# Calculated volume per atom and density of crystals of two elements

I ran PBE calculations in Quantum ESPRESSO 7.5 for 8 crystals of two elements, and the table below gives the volume per atom and density that came out of them.

```
crystal   structure  volume per atom (Å³)  density (g/cm³)
AgAu3    Cu3Au type                17.821            16.28
Nb3Mo4         C2/m                16.666             9.43
AlCd3         P-6m2                21.198             7.13
PdO2         rutile                11.249             6.81
BaGe           Cmcm                33.645             5.18
BaP2         P6/mmm                24.652             4.47
TiB       rock salt                11.623             4.19
Cr3S4          C2/m                16.938             3.98
```

Sorting the table by density does not bring the volume per atom into any recognisable order. The density follows from dividing the mean atomic mass by the volume per atom, and if the mass is in u and the volume in Å³, a factor of 1.6605 converts the result to g/cm³. BaGe comes out with the largest volume per atom in the table (33.645 Å³), and PdO2 with the smallest volume per atom (11.249 Å³).